The net spin moments per atom of 16 crystals that contain platinum were calculated with r2SCAN+rVV10, using the unnamed code, and are collected in the table. Structural relaxation had been carried out beforehand with PBE. The mean atomic mass column is obtained from the formula, not from the calculations.

```
crystal               mean atomic mass (u)  net moment per atom (μB)
MnPtF6 (R-3)                         45.50                     0.625
NiPtF6 (R-3)                         45.97                     0.250
Co3PtSi2Ge2 (Amm2)                   71.66                     0.265
Fe4Co3Pt (P4/mmm)                    74.41                     2.311
CoNi6Pt (P4/mmm)                     75.77                     0.877
CoNi2Cu4Pt (P4/mmm)                  78.20                     0.366
Mn2Fe2Co2PdPt (R3m)                  80.12                     2.218
MnFe2Co2NiPdPt (R3m)                 80.59                     1.871
Fe2Co2Ni2PdPt (R3m)                  81.06                     1.450
FeNiPdPt (Pmmm)                     104.01                     1.268
CoNiPdPt (Pmmm)                     104.78                     0.974
Co2PdPt (P4mm)                      104.84                     1.226
Co2PdPt (Pmmm)                      104.84                     1.220
Mn5Pt2Re (P4/mmm)                   106.38                     0.889
FeNi8Pt7 (Fmmm)                     118.18                     0.794
CoCuAuPt (Pmm2)                     128.63                     0.617
```

At 2.311 μB, the net spin moment per atom of Fe4Co3Pt is the largest in the table. That of NiPtF6, 0.250 μB, is the smallest. The net spin moment per atom and the mean atomic mass appear unrelated for these crystals. Splitting the table, the 6 crystals that contain iron average 1.652 μB in net spin moment per atom, while the others average 0.731 μB.